The table below lists the calculated elastic constant C33, transverse speed of sound, maximum zone-centre phonon frequency without LO shift and elastic constant C44 of 11 crystals of space group P-3m1, obtained with MACE-MPA-0 in MACE 0.3.16. Keep in mind that some of these crystals exist only on paper, and calculations like these do not tell us whether all of them can be made.

| crystal | C33 (GPa) | transverse speed of sound (km/s) | max. phonon at Γ, no LO shift (cm⁻¹) | C44 (GPa) |
|---|---|---|---|---|
| ScAl2GaO6 | 300.4 | 4.8 | 719.48 | 128 |
| Sc5GaN6 | 422.3 | 5.4 | 637.11 | 121 |
| YGa2N3 | 368.0 | 2.4 | 550.80 | 54 |
| HfV2O6 | 324.3 | 3.3 | 543.47 | 133 |
| ZrNb2CN2 | 374.4 | 3.8 | 492.67 | 147 |
| Hf4Ru2BN | 299.8 | 2.1 | 436.77 | 50 |
| HfWN2 | 475.7 | 2.7 | 421.57 | 121 |
| Fe3Co4Ni2Si3 | 395.2 | 2.6 | 287.91 | 47 |
| Ni5Pd | 317.6 | 2.8 | 278.85 | 58 |
| BaNa2S2 | 55.7 | 2.8 | 211.41 | 25 |
| Pb6Te5Se | 56.9 | 1.6 | 148.40 | 31 |

Next, set elastic constant C44 against maximum zone-centre phonon frequency without LO shift. On the whole, the crystals with a higher elastic constant C44 are those with a higher maximum zone-centre phonon frequency without LO shift. ZrNb2CN2 runs against this trend. Its elastic constant C44 is higher than that of Sc5GaN6 (147 GPa against 121 GPa), yet its maximum zone-centre phonon frequency without LO shift is lower (492.67 cm⁻¹ against 637.11 cm⁻¹). Reading down the column, ScAl2GaO6 has the highest maximum zone-centre phonon frequency without LO shift, 719.48 cm⁻¹, and Pb6Te5Se the lowest, 148.40 cm⁻¹. Splitting the table helps. For the 3 crystals that contain gallium, the mean maximum zone-centre phonon frequency without LO shift is 635.80 cm⁻¹, and for the remaining ones it is 352.63 cm⁻¹.